The formation energy and bulk modulus of crystals of space group F-43m

For this comparison I took 12 crystals of space group F-43m and calculated their formation energy and bulk modulus with r2SCAN, using the unnamed code.

| crystal | formation energy (eV/atom) | bulk modulus (GPa) |
|---|---|---|
| Al2AsP | -0.683 | 82.86 |
| Li2PtSb | -0.734 | 88.58 |
| AlNiCu2 | -0.270 | 168.40 |
| TiTaAlW | -0.160 | 187.89 |
| MnCoRhGe | -0.433 | 196.46 |
| TaRuWMo | -0.117 | 283.42 |
| TaNbRuW | -0.127 | 257.24 |
| TaAlWMo | 0.047 | 223.41 |
| SiGeO4 | -2.304 | 140.12 |
| Mg4TiSiO8 | -3.081 | 175.31 |
| NbMnAlCo | -0.272 | 216.78 |
| TiAgPtRu | -0.243 | 205.45 |

TaRuWMo has the highest bulk modulus here (283.42 GPa), while Al2AsP sits at the other end with 82.86 GPa. The bulk modulus and the formation energy largely move in step: the higher the one, the higher the other, as a rule. The rule does not hold for Mg4TiSiO8 compared with Al2AsP. Its bulk modulus is higher (175.31 GPa versus 82.86 GPa), but its formation energy is lower (-3.081 eV/atom versus -0.683 eV/atom). A second exception involves NbMnAlCo and TiTaAlW: NbMnAlCo has the higher bulk modulus (216.78 GPa against 187.89 GPa), yet its formation energy of -0.272 eV/atom is lower than the -0.160 eV/atom of TiTaAlW. The 3 crystals that contain ruthenium have a mean bulk modulus of 248.70 GPa, the others one of 164.42 GPa.

Whether each of these crystals can be made is not something these calculations reveal, and some of them are known only on paper.